## Table of calculated transverse speed of sound, density of states near the Fermi level and Fermi velocity: crystals that contain indium

The table lists the transverse speed of sound, density of states near the Fermi level and Fermi velocity of 8 crystals that contain indium, calculated with LDA in SIESTA.

| crystal | transverse speed of sound (km/s) | DOS within 0.2 eV of the Fermi level (states/eV per atom) | mean Fermi velocity (×10⁵ m/s) |
|---|---|---|---|
| InAgO (P4/mmm) | 0.973 | 0.27 | 5.29 |
| In2Au (antifluorite) | 1.486 | 0.33 | 11.79 |
| In2Pd (antifluorite) | 1.776 | 0.37 | 11.97 |
| In2Cd (antifluorite) | 0.863 | 0.37 | 13.52 |
| Li3In (Fm-3m) | 2.470 | 0.38 | 8.73 |
| In2CN (R-3m) | 3.146 | 0.41 | 5.27 |
| InNi (CsCl type) | 2.354 | 0.44 | 7.47 |
| InAs (rock salt) | 2.112 | 0.56 | 8.56 |

The table shows a tendency for the density of states near the Fermi level to increase along with the transverse speed of sound. Counter to this tendency, the density of states near the Fermi level of Li3In (0.38 states/eV per atom) is lower than that of InAs (0.56 states/eV per atom), even though the transverse speed of sound of Li3In is higher (2.470 km/s vs 2.112 km/s). Of all entries, In2CN reaches the highest transverse speed of sound (3.146 km/s), while In2Cd shows the lowest (0.863 km/s).